Band gaps for crystals that contain gallium

We calculated the band gaps of 19 crystals that contain gallium with vdW-DF-C09, using SIESTA 5.4.2, and the results are listed below. We did not relax the structures with the same method. They had already been relaxed with PBEsol. The mean atomic mass column is not computed by the method. It is fixed by the formula of each crystal.

| crystal | structure | mean atomic mass (u) | band gap (eV) |
|---|---|---|---|
| YAlGa | Cmcm | 61.87 | 0.000 |
| LiGaCuAu | F-43m | 84.29 | 0.000 |
| GaFe3 | Fm-3m | 59.31 | 0.000 |
| GaIn2Sb3 | Cmcm | 110.77 | 0.000 |
| MnGaNi2 | I4/mmm | 60.51 | 0.000 |
| Ga3In2Sb5 | Imm2 | 104.76 | 0.000 |
| Ga3Cd5 | Pmmm | 96.40 | 0.000 |
| GaIn2Sb3 | P-3m1 | 110.77 | 0.000 |
| Y2Sc4AlGaN8 | Fmmm | 35.40 | 0.389 |
| GaInN2 | I-42d | 53.14 | 0.514 |
| Al2Ga3Sb5 | Imm2 | 87.19 | 0.557 |
| Ba2TaGaN4 | P4mm | 72.67 | 0.664 |
| Al5GaSb6 | P31m | 77.93 | 0.757 |
| Al5GaAs6 | P31m | 54.51 | 1.389 |
| Ga3AsP2 | I-4m2 | 57.67 | 1.401 |
| AlGa3AsP3 | R3m | 50.50 | 1.434 |
| GaAlP2 | R3m | 39.66 | 1.500 |
| Al5GaP6 | P31m | 32.54 | 1.628 |
| La2ScGaO6 | Fm-3m | 48.85 | 3.075 |

- If you compare pairs of crystals, the one with the larger band gap mostly has the lower mean atomic mass.
- The tendency does not hold for Al2Ga3Sb5 and GaFe3. The band gap of Al2Ga3Sb5 is 0.557 eV and that of GaFe3 is 0.000 eV, but the mean atomic mass of Al2Ga3Sb5 (87.19 u) is higher than that of GaFe3 (59.31 u).
- Likewise, Ga3AsP2 and Y2Sc4AlGaN8 do not follow the pattern. Although the band gap of Ga3AsP2 (1.401 eV) is larger than that of Y2Sc4AlGaN8 (0.389 eV), the mean atomic mass of Ga3AsP2 (57.67 u) is higher than that of Y2Sc4AlGaN8 (35.40 u).
- Here is a clean group trend in band gap, decreasing at every step: Al5GaP6 1.628 eV, Al5GaAs6 1.389 eV, Al5GaSb6 0.757 eV.
- Crystals that contain phosphorus (4 of them) have a mean band gap of 1.491 eV, whereas the other crystals average 0.490 eV.